Minimum direct gap and effective hole mass of selected crystals that contain bromine

Using GPAW 26.7.0 at the GLLB-SC level, the minimum direct gap and effective hole mass were obtained for 16 crystals that contain bromine. They are listed below. All structures were first relaxed using PBEsol.

<table>
<tr><th>crystal</th><th>structure</th><th>minimum direct gap (eV)</th><th>hole mass (mₑ)</th></tr>
<tr><td>K3BrO</td><td>Pm-3m</td><td>4.39</td><td>1.64</td></tr>
<tr><td>Cs2LiBiBr6</td><td>Fm-3m</td><td>5.18</td><td>1.56</td></tr>
<tr><td>Mg3Br4F2</td><td>I4/mmm</td><td>6.78</td><td>1.46</td></tr>
<tr><td>Na4Br3Cl</td><td>Pm-3m</td><td>8.21</td><td>1.28</td></tr>
<tr><td>BaBrF</td><td>P4/nmm</td><td>8.31</td><td>1.24</td></tr>
<tr><td>CaBr2</td><td>Pnnm</td><td>8.24</td><td>1.04</td></tr>
<tr><td>Sr2PBr</td><td>R-3m</td><td>3.42</td><td>0.97</td></tr>
<tr><td>Sr2H2BrCl</td><td>P4mm</td><td>6.99</td><td>0.94</td></tr>
<tr><td>Ca2PBr</td><td>R-3m</td><td>3.47</td><td>0.83</td></tr>
<tr><td>Sr2AsBr</td><td>R-3m</td><td>3.21</td><td>0.79</td></tr>
<tr><td>Mg2PBr</td><td>P-6m2</td><td>2.89</td><td>0.77</td></tr>
<tr><td>TlBiBr4</td><td>Cmmm</td><td>2.50</td><td>0.56</td></tr>
<tr><td>TlPbI2Br</td><td>P2_1/m</td><td>3.17</td><td>0.41</td></tr>
<tr><td>Cs2AgBiBr6</td><td>Fm-3m</td><td>3.36</td><td>0.40</td></tr>
<tr><td>CsKAgBiBr6</td><td>F-43m</td><td>3.35</td><td>0.40</td></tr>
<tr><td>Cs2Ge2I3Br3</td><td>Cm</td><td>0.92</td><td>0.07</td></tr>
</table>

At 1.64 mₑ, the effective hole mass of K3BrO is the largest in the table. That of Cs2Ge2I3Br3, 0.07 mₑ, is the smallest. The effective hole mass and the minimum direct gap tend to rise together. K3BrO and CaBr2 go against this: K3BrO has the larger effective hole mass (1.64 mₑ against 1.04 mₑ), yet its minimum direct gap is smaller (4.39 eV against 8.24 eV).